**Calculated minimum direct gaps of crystals of space group Pnma**

The following data cover 10 crystals of space group Pnma. Their minimum direct gaps were calculated with HSE06@PBE, using GPAW. The geometries were taken from an earlier relaxation with LDA. Mean atomic masses are taken from the formulae and do not come from the calculations.

```
crystal  mean atomic mass (u)  minimum direct gap (eV)
MgSiO3                   20.1                      8.3
BaCO3                    39.5                      6.4
CaZrO3                   35.9                      6.1
KNO3                     20.2                      5.0
NaNbO3                   32.8                      4.1
BiSeBr                  122.6                      2.3
BiSeI                   138.3                      2.2
ZrPbS3                   78.9                      1.9
La2S3                    74.8                      1.7
HfSnS3                   78.7                      1.4
```

- On the whole, a larger minimum direct gap goes with a lower mean atomic mass.
- One departure from the tendency involves BiSeBr and La2S3. Although BiSeBr has the larger minimum direct gap of the two, at 2.3 eV against 1.7 eV, its mean atomic mass of 122.6 u is higher than the 74.8 u of La2S3.
- Taking the 5 crystals that contain oxygen separately gives a mean minimum direct gap of 6.0 eV, while the remaining crystals average 1.9 eV.